# Computed values for crystals of space group Pmmm that contain platinum: minimum optical phonon frequency and transverse speed of sound

This table collects the calculated minimum optical phonon frequency and transverse speed of sound of 11 crystals of space group Pmmm that contain platinum. All values come from SevenNet-l3i5 calculations carried out in SevenNet.

```
crystal      min. optical phonon at Γ (cm⁻¹)  transverse speed of sound (km/s)
Co3Ni7PdPt                             85.48                               2.8
Fe3Ni7PdPt                             72.49                               2.8
Ni7PdPtRu3                             79.61                               2.6
MnFe2Co5Pt4                           -55.70                               2.6
CoNi2Pt                               106.01                               2.5
MnFe2Ni5Pt4                            61.70                               2.3
FeNi2Pt                                77.15                               2.2
MnFeNiPt                               69.67                               2.1
AlCuAgPt                               79.92                               1.9
GaCuAgPt                               66.58                               1.6
InCuAgPt                               72.01                               1.5
```

There is no evident connection here between minimum optical phonon frequency and transverse speed of sound. In the series AlCuAgPt 79.92 cm⁻¹, GaCuAgPt 66.58 cm⁻¹, InCuAgPt 72.01 cm⁻¹, the minimum optical phonon frequency does not change in one direction down the group.

With minimum optical phonon frequencies of 79.61 cm⁻¹ and 79.92 cm⁻¹, Ni7PdPtRu3 and AlCuAgPt are hardly distinguishable by minimum optical phonon frequency, yet the transverse speed of sound is 2.6 km/s for the one and 1.9 km/s for the other. Of the crystals listed, 3 contain manganese. Their mean minimum optical phonon frequency is 25.22 cm⁻¹, compared with 79.91 cm⁻¹ for the others. By convention, the phonon frequencies tabulated here are given as negative where they are imaginary. A structure with such a frequency is not stable in this form.